Crystals of space group Fmm2 that contain silicon: density and volume per atom

Using PET-MAD-S 1.6 in UPET 0.3.1, density and volume per atom were calculated for 8 crystals of space group Fmm2 that contain silicon, and the table gives the results. Only the formula is needed for the mean atomic mass, so this column is not a calculated result.

| crystal | density (g/cm³) | volume per atom (Å³) | mean atomic mass (u) |
|---|---|---|---|
| Si3GeO8 | 2.15 | 18.29 | 24 |
| Si3C | 2.63 | 15.21 | 24 |
| Si3Pb | 4.65 | 26.01 | 73 |
| Ti3TaZn2Si2 | 7.11 | 14.93 | 64 |
| AlAg12SiSb2 | 9.13 | 18.11 | 100 |
| W3Si5Ge | 10.36 | 13.62 | 85 |
| PdWSi | 12.38 | 14.23 | 106 |
| W8SiCN6 | 15.25 | 10.85 | 100 |

Of the crystals in the table, Si3Pb has the largest volume per atom, 26.01 Å³, and W8SiCN6 the smallest volume per atom, 10.85 Å³. The density and the volume per atom tend to move in opposite directions: a crystal whose density is higher usually has a smaller volume per atom. Si3Pb runs against this: its density is higher than that of Si3GeO8 (4.65 g/cm³ against 2.15 g/cm³), yet its volume per atom, 26.01 Å³, is larger than the 18.29 Å³ of Si3GeO8. Comparing mean atomic masses, 73 u for Si3Pb and 24 u for Si3GeO8, shows why Si3Pb is the denser crystal despite its larger volume per atom. Density is mean atomic mass divided by volume per atom, and here the mass difference wins. For the 3 crystals that contain tungsten, the mean volume per atom comes to 12.90 Å³. The other crystals give a mean of 18.51 Å³.